**Transverse speed of sound and shear modulus of crystals that contain gold**

The transverse speed of sound and shear modulus below are computed values. We got them with PBE in the unnamed plane-wave code, for 18 crystals that contain gold.

```
crystal       structure  transverse speed of sound (km/s)  shear modulus (GPa)
Au3Pd        Cu3Au type                              1.16                   23
InAuSb2             R3m                              0.71                    4
InAu7O4            C2/m                              0.70                    5
Ti3Au        Cu3Au type                              1.63                   22
Rb2LiAu3          P-3m1                              1.13                    8
Ti6AgAu           Fm-3m                              1.61                   19
CoAu             P4/mmm                              1.91                   53
LaInAu            P-62m                              1.78                   31
KNaAu2S2           Amm2                              0.94                    5
Lu3ScAu4Sn4       P-43m                              2.00                   42
GaAuAsCl     I2_12_12_1                              1.56                   14
Au2O3              Fdd2                              1.95                   40
LiAuTe             Fddd                              0.81                    4
CuAuSn2           P-3m1                              1.66                   27
AuPtSn2           P-3m1                              1.47                   25
Co2Au            I4/mmm                              2.12                   59
AuRhSn2           P-3m1                              1.78                   33
Cu3Au5Sn8          C2/m                              1.58                   25
```

Now compare the shear modulus with the transverse speed of sound. A higher shear modulus mostly comes with a higher transverse speed of sound. Here's an exception. The shear modulus of AuPtSn2, 25 GPa, is higher than the 19 GPa of Ti6AgAu. Even so, the transverse speed of sound of AuPtSn2 is lower: 1.47 km/s, where Ti6AgAu has 1.61 km/s.